## Calculated values for films with (11-20) faces that contain oxygen, minimum direct gap, ionisation energy, electron affinity and surface energy

This memo covers 9 films with (11-20) faces that contain oxygen. Their minimum direct gap, ionisation energy, electron affinity and surface energy come from r2SCAN calculations run in VASP and are given in the table that follows.

| crystal | crystal structure | film | minimum direct gap (eV) | ionisation energy (eV) | electron affinity (eV) | surface energy (J/m²) |
|---|---|---|---|---|---|---|
| KClO3(11-20) | R3m | 14.3 Å | 5.78 | 6.7 | 0.9 | 0.18 |
| KSrCO3F(11-20) | P-6m2 | 13.1 Å | 4.28 | 5.7 | 1.5 | 0.51 |
| MgO(11-20) | wurtzite | 16.5 Å | 3.83 | 5.9 | 2.0 | 1.58 |
| CdHClO(11-20) | P6_3mc | 9.1 Å | 3.50 | 7.3 | 3.8 | 0.49 |
| LaLuO3(11-20) | P3m1 | 7.5 Å | 3.48 | 4.3 | 1.0 | 1.16 |
| LaY3O6(11-20) | P3m1 | 5.6 Å | 3.08 | 4.1 | 1.1 | 1.45 |
| NaSbO3(11-20) | R-3 | 10.7 Å | 2.70 | 7.3 | 4.6 | 1.24 |
| GaAgO2(11-20) | R-3m | 9.0 Å | 1.09 | 5.4 | 4.3 | 1.11 |
| CaRu2O6(11-20) | P-31m | 5.2 Å | 0.28 | 4.8 | 4.5 | 0.76 |

The minimum direct gap spans a range from 0.28 eV for CaRu2O6(11-20) up to 5.78 eV for KClO3(11-20). The table shows an inverse tendency between minimum direct gap and electron affinity. A larger minimum direct gap mostly comes with a smaller electron affinity.

A counterexample: KSrCO3F(11-20) (minimum direct gap 4.28 eV, electron affinity 1.5 eV) and LaLuO3(11-20) (minimum direct gap 3.48 eV, electron affinity 1.0 eV). The minimum direct gap of KSrCO3F(11-20) is larger, yet its electron affinity is larger. MgO(11-20) and LaY3O6(11-20) form a further exception. MgO(11-20) has 3.83 eV for its minimum direct gap and LaY3O6(11-20) has 3.08 eV, so the minimum direct gap of MgO(11-20) is larger. Even so, MgO(11-20) has an electron affinity of 2.0 eV, which is larger than the 1.1 eV of LaY3O6(11-20). Although the minimum direct gap of CdHClO(11-20) (3.50 eV) almost matches that of LaLuO3(11-20) (3.48 eV), the electron affinity does not: 3.8 eV against 1.0 eV.